## Table of energy above the bulk and minimum direct gap for single layers

The table lists energy above the bulk and minimum direct gap for 6 single layers. All values were calculated at the LDA level with SIESTA.

```
crystal     energy above the bulk (J/m²)  minimum direct gap (eV)
ScSbTe2Se                          0.483                     1.06
ScGe2SbSe5                         0.385                     0.81
W2TeSe3                            0.348                     1.53
WMoTe4                             0.336                     1.18
Ga3P3H2                            0.287                     1.36
In2BrClO2                          0.238                     2.53
```

Where the energy above the bulk is higher, the minimum direct gap is usually smaller. Compare ScSbTe2Se (energy above the bulk 0.483 J/m², minimum direct gap 1.06 eV) with ScGe2SbSe5 (energy above the bulk 0.385 J/m², minimum direct gap 0.81 eV). Here the crystal with the higher energy above the bulk has the larger minimum direct gap.